Minimum direct gaps for a set of crystals of space group R-3m

For 6 crystals of space group R-3m, the minimum direct gaps were calculated with PBE, using GPAW. The values are given in the table below. The geometries were taken from an earlier relaxation with PBE+D3(BJ). The mean atomic mass is included for reference. It is obtained from the formula, not from the calculations.

```
crystal,minimum direct gap (eV),mean atomic mass (u)
Bi2Te3,0.230,160.15
Bi2S3,0.535,102.83
CdPtBr6,0.986,98.36
CdPtF6,2.386,52.68
Ta2Mo2O11,2.597,48.65
CdCl2,3.630,61.10
```

A higher mean atomic mass tends to go with a smaller minimum direct gap in this table. This does not hold for CdCl2 and CdPtF6. The mean atomic mass of CdCl2 is higher (61.10 u against 52.68 u), but its minimum direct gap is larger (3.630 eV against 2.386 eV). A mean minimum direct gap of 2.334 eV is found for the 3 crystals that contain cadmium, compared with 1.121 eV for the rest.